## Computed density of states near the Fermi level and formation energy for crystals of space group R-3m

In SIESTA, with RPBE, the density of states near the Fermi level and formation energy were calculated for 11 crystals of space group R-3m, and the table reports the results.

```
crystal,DOS within 0.2 eV of the Fermi level (states/eV per atom),formation energy (eV/atom)
Hf2Ti2C3N,0.148,-1.1602
Al2PN,0.199,-0.4282
Hf2Ta3C5,0.257,-0.8179
AgAu4,0.282,-0.0198
LiAu4,0.283,-0.1821
Zr5CN4,0.324,-1.6342
Zn4GaAuOs2,0.378,0.2240
Al2SbP,0.384,-0.1324
MgZn4GaOs2,0.401,0.1962
Zn4GaHgOs2,0.415,0.3138
Nb2Ru3,1.185,0.1039
```

Of all entries, Zn4GaHgOs2 shows the highest formation energy and Zr5CN4 the lowest, with 0.3138 eV/atom and -1.6342 eV/atom respectively. Crystals with a higher density of states near the Fermi level mostly have a higher formation energy as well. With a density of states near the Fermi level of 0.324 states/eV per atom, Zr5CN4 exceeds Al2PN (0.199 states/eV per atom) in this respect, yet the formation energy of Zr5CN4, -1.6342 eV/atom, is lower than that of Al2PN, -0.4282 eV/atom. Of the entries, 3 contain carbon, and their mean formation energy is -1.2041 eV/atom, compared with 0.0094 eV/atom for the remaining crystals.